## Calculated band gap and mean nearest-neighbour distance of crystals of space group Pnnm

Here is what I got for 19 crystals of space group Pnnm. The table lists their band gap and mean nearest-neighbour distance, all calculated with r2SCAN in the unnamed plane-wave code.

| crystal | band gap (eV) | mean nearest-neighbour distance (Å) |
|---|---|---|
| InSe | 1.26 | 2.6476 |
| W2C | 0.00 | 2.1120 |
| VMoN2 | 0.00 | 2.0981 |
| Ta2C | 0.00 | 2.1621 |
| CaCl2 | 6.02 | 2.7427 |
| Ge2Sn | 0.00 | 2.5862 |
| Ag2B | 0.00 | 2.2325 |
| PdSi2 | 0.00 | 2.3981 |
| NbMoN2 | 0.00 | 2.1957 |
| InS | 1.79 | 2.5248 |
| Mg2C3 | 1.99 | 1.6708 |
| Cs2O | 1.34 | 2.8247 |
| Ti2CN | 0.00 | 2.1292 |
| Hf2CN | 0.00 | 2.2794 |
| Rh2B | 0.00 | 2.0988 |
| MgNb2S4 | 0.62 | 2.4881 |
| FeS2 | 1.34 | 2.2197 |
| NiSb2 | 0.00 | 2.5396 |
| LiCr3O8 | 1.31 | 1.6902 |

Cs2O has the largest mean nearest-neighbour distance in the table at 2.8247 Å, and Mg2C3 has the smallest mean nearest-neighbour distance at 1.6708 Å. I can't see any clear relation between the band gap and the mean nearest-neighbour distance in this table.